Table of minimum direct gap and volume per atom for crystals of space group P2

Below are the minimum direct gap and volume per atom of 9 crystals of space group P2. These were computed, not measured. We used r2SCAN as run in the unnamed code.

```
crystal     minimum direct gap (eV)  volume per atom (Å³)
GaCuW2O8                       0.70                  10.7
MgTiTa2O8                      3.23                  11.0
MgHfTa2O8                      4.51                  11.6
MgZrTa2O8                      4.40                  11.6
Hf3SnO8                        4.53                  12.2
HfTi2SnO8                      3.58                  12.7
ZrHfTi2O8                      3.31                  12.8
TiSiO4                         4.08                  16.3
Pb6TeSe3S2                     0.71                  29.7
```

Of all the crystals, Hf3SnO8 reached the largest minimum direct gap: 4.53 eV. GaCuW2O8 had the smallest minimum direct gap: 0.70 eV. No clear pattern connected volume per atom with minimum direct gap among these crystals. Consider MgTiTa2O8 3.23 eV, MgZrTa2O8 4.40 eV, MgHfTa2O8 4.51 eV. Only one element changed, moving down a group. The minimum direct gap increased every time. The 4 crystals that contain hafnium had a mean minimum direct gap of 3.98 eV. The others averaged 2.62 eV.